Below you'll find the formation energy, lattice parameter a, density and lattice parameter b of 11 crystals of space group I2_12_12_1. Everything was calculated in GPAW at the PBE level.

```
crystal   formation energy (eV/atom)  a (Å)  density (g/cm³)  b (Å)
MgGeAsP                        -0.30  5.858             3.51  5.950
AlInAsP                        -0.40  5.833             4.16  5.837
AlAgSeS                        -0.69  5.805             4.36  5.964
GaAgAsCl                       -0.31  6.064             4.52  6.507
AlGaSbAs                       -0.28  5.985             4.56  5.991
ZnGeAsP                        -0.19  5.597             4.61  5.643
GaCuAsBr                       -0.24  5.846             4.80  5.969
GaAgSeS                        -0.48  5.824             4.99  5.995
InAgSeS                        -0.43  5.986             5.15  6.102
ZnSnSeC                         0.26  5.237             5.74  5.326
ZnCdSeO                        -0.86  5.254             5.81  5.474
```

In most cases, a crystal with a larger lattice parameter a also has a larger lattice parameter b. It doesn't hold for MgGeAsP compared with GaAgSeS. Its lattice parameter a is larger (5.858 Å against 5.824 Å), yet its lattice parameter b, at 5.950 Å, is smaller than that of GaAgSeS, at 5.995 Å. GaAgAsCl has the largest lattice parameter a here, 6.064 Å. At the other end is ZnSnSeC, with 5.237 Å.